# Density and volume per atom of crystals of space group P-3m1: calculated values

The table below lists the density and volume per atom of 18 crystals of space group P-3m1, as they were calculated with PBEsol in SIESTA.

```
crystal     density (g/cm³)  volume per atom (Å³)
GaInCu2O4              6.28                12.413
SrAg2Se2               6.33                24.212
ZrTa5C6               13.18                11.212
ZnSn2Te3               6.63                28.615
Ge3Te2Se               6.19                24.700
Cs2PtF6                5.77                18.396
AuPdSn2               10.57                21.244
AgAu3                 16.91                17.157
In2AuSb3               8.32                26.338
TiNbN2                 6.86                10.211
MnFe2Ni9               9.04                10.639
Pb3Te2Se               8.21                32.229
SrZn2Sb2               5.84                26.245
AlNi                   5.67                12.539
NaLi2LaBi2             6.48                25.356
Sn3Te2Se               6.40                29.829
Cs4BaNa7               2.13                54.003
Cs2TiF6                4.44                17.788
```

Among the crystals of the table, Cs4BaNa7 had the largest volume per atom, at 54.003 Å³, and TiNbN2 the smallest, at 10.211 Å³. No clear relation between the volume per atom and the density appeared in this table. Throughout, density followed from two quantities: the mean atomic mass, in u, and the volume per atom, in Å³. Their ratio, times 1.6605, gave the density in g/cm³.